Data on densities of states near the Fermi level for crystals that contain molybdenum

This table contains calculated densities of states near the Fermi level for 7 crystals that contain molybdenum. Method: PBEsol. Program: FLEUR. The crystal structures were relaxed beforehand with rev-vdW-DF2. Mean atomic masses are taken from the formulas, not from the calculations.

```
crystal,DOS within 0.2 eV of the Fermi level (states/eV per atom),mean atomic mass (u)
MoSnS4 (P3m1),0.22,57.15
TaMoS4 (P-6m2),0.39,67.52
MoSnS4 (C2/m),0.42,57.15
TiMoSnS6 (Cm),0.47,50.54
PtMoS4 (P-6m2),0.51,69.88
ReMoS4 (P-6m2),0.61,68.40
WMoP2Br2 (P-6m2),0.97,83.59
```

The table shows a tendency for the mean atomic mass to be higher in crystals whose density of states near the Fermi level is higher. An exception is TiMoSnS6: its density of states near the Fermi level is higher than that of TaMoS4 (0.47 states/eV per atom against 0.39 states/eV per atom), but its mean atomic mass is lower (50.54 u against 67.52 u).